**On the electron–phonon coupling constant and c-axis product of resistivity and mean free path of crystals of space group P-3m1**

This table holds calculated electron–phonon coupling constant and c-axis product of resistivity and mean free path for 15 crystals of space group P-3m1, obtained with r2SCAN in the unnamed plane-wave code. Unlike the other columns, the mean atomic mass was fixed by the formula alone.

```
crystal	mean atomic mass (u)	electron–phonon coupling λ	c-axis product of resistivity and mean free path (×10⁻¹⁶ Ω m²)
Ir3Si2	127	0.17	15.255
TaW2	183	0.19	9.091
Al2Ni	38	0.25	8.886
Al2Cu	39	0.27	14.230
YAl2Si2	40	0.28	104.388
Y3Mg2In	72	0.28	21.403
TiPdTe4	111	0.33	53.660
CoAuSn2	123	0.35	25.625
Lu3Sb2S	133	0.36	54.047
WMo2	125	0.36	7.093
In3Ir2	146	0.44	17.178
Y3Mg2Zn	63	0.51	13.737
Ti2VC3	30	0.53	11.716
TiNb2C3	45	0.73	9.118
In3Au2	148	0.78	11.628
```

No clear relation between electron–phonon coupling constant and c-axis product of resistivity and mean free path showed up in this table. In3Au2 had the largest electron–phonon coupling constant, 0.78, and Ir3Si2 the smallest, 0.17.